Listed here are 9 crystals that contain aluminium together with their volumes per atom, which were obtained from PBE calculations in VASP. Mean atomic masses were obtained from the formulas and are not outputs of the calculations.

| crystal | structure | mean atomic mass (u) | volume per atom (Å³) |
|---|---|---|---|
| AlGa2N3 | P-3m1 | 35 | 9.31 |
| Al3BAs4 | P3m1 | 49 | 21.20 |
| Zr5Al3Co | P6_3/mcm | 66 | 19.59 |
| BaAlGe | P-6m2 | 79 | 28.68 |
| Hf3Nb3Al2C4 | P-3m1 | 76 | 14.43 |
| AlGaO3 | R3c | 29 | 9.39 |
| AlGa2SbAs2 | Imm2 | 73 | 25.79 |
| Al2CO | Ima2 | 20 | 11.60 |
| Al2FeCo3 | P-3m1 | 48 | 11.55 |

Among these crystals, BaAlGe has the largest volume per atom, 28.68 Å³, and AlGa2N3 the smallest volume per atom, 9.31 Å³. In most cases, a larger volume per atom goes together with a higher mean atomic mass. An exception is Al3BAs4: its volume per atom (21.20 Å³) is larger than that of Hf3Nb3Al2C4 (14.43 Å³), yet its mean atomic mass, 49 u, is lower than that of Hf3Nb3Al2C4 (76 u).

The densities given here are likely slightly too low, since PBE usually gives volumes slightly larger than measured.